Density and mean nearest-neighbour distance for a set of crystals of space group P6_3mc

For 21 crystals of space group P6_3mc, the density and mean nearest-neighbour distance below were computed with MACE-MPA-0 using MACE. Mean atomic mass comes from the formula, not from the calculations.

| crystal | density (g/cm³) | mean atomic mass (u) | mean nearest-neighbour distance (Å) |
|---|---|---|---|
| Na6MgO4 | 2.5 | 21 | 2.1967 |
| ScAl2N3 | 3.3 | 23 | 1.9377 |
| GaAl3N4 | 3.9 | 26 | 1.9114 |
| Mg2ZnO3 | 3.7 | 27 | 1.9917 |
| Sc5C3N | 3.3 | 31 | 2.1477 |
| Li2Fe3TeO8 | 4.6 | 31 | 1.9809 |
| SrCaMg4 | 2.1 | 37 | 3.3296 |
| CuS | 4.4 | 48 | 2.2683 |
| LiZnGe | 4.8 | 48 | 2.6074 |
| Zn2CdO3 | 5.8 | 49 | 2.0282 |
| CoAgO2 | 7.5 | 50 | 2.1134 |
| Mg3Te2Se | 3.5 | 68 | 2.7052 |
| ZrAlWC | 8.8 | 79 | 2.3225 |
| TiSn | 5.7 | 83 | 2.7281 |
| ScTaSbP | 8.0 | 95 | 2.6035 |
| ZnHg3S4 | 6.6 | 99 | 2.4466 |
| La7Pd3 | 6.9 | 129 | 3.0198 |
| HgCdTe2 | 6.4 | 142 | 2.8791 |
| DyAuGe | 11.3 | 144 | 2.7713 |
| La7Pt3 | 8.3 | 156 | 3.0048 |
| LaAuPb | 10.9 | 181 | 3.0104 |

Broadly, mean nearest-neighbour distance and mean atomic mass rise together, so a larger mean nearest-neighbour distance usually means a higher mean atomic mass. Compare SrCaMg4 and ZnHg3S4: the mean nearest-neighbour distance is 3.3296 Å against 2.4466 Å, so larger for SrCaMg4, but the mean atomic mass of SrCaMg4, 37 u, is lower than the 99 u of ZnHg3S4. The largest mean nearest-neighbour distance belongs to SrCaMg4 (3.3296 Å), the smallest to GaAl3N4 (1.9114 Å).